### Films that contain indium, density of states near the Fermi level and maximum atomic spin moment

Data: density of states near the Fermi level and maximum atomic spin moment of 6 films that contain indium, each value calculated in the unnamed code with r2SCAN. Before these calculations, the structures were relaxed with PBEsol.

| crystal | crystal structure | film | DOS within 0.2 eV of the Fermi level (states/eV per atom) | max. spin moment of an atom (μB) |
|---|---|---|---|---|
| VInO3(001) | Pnma | 10.4 Å | 0.28 | 1.3 |
| In2CoNi(110) | P4/mmm | 4.4 Å | 0.58 | 1.8 |
| MnAlInCo(110) | – | 8 Å, In at the surface | 0.60 | 3.2 |
| AlInCo4Cu2(001) | – | 8 Å, In at the surface | 0.62 | 1.9 |
| InCo3Ni3Pd2(11-20) | – | 8 Å, In at the surface | 0.90 | 2.1 |
| InNi6Pd(110) | – | 8 Å, In at the surface | 0.93 | 0.8 |

Highest value of density of states near the Fermi level: InNi6Pd(110), 0.93 states/eV per atom. Lowest value: VInO3(001), 0.28 states/eV per atom. Sorting by the maximum atomic spin moment does not give any clear pattern in the density of states near the Fermi level. For the 3 crystals that contain nickel, the density of states near the Fermi level averages 0.80 states/eV per atom, compared with 0.50 states/eV per atom for all others.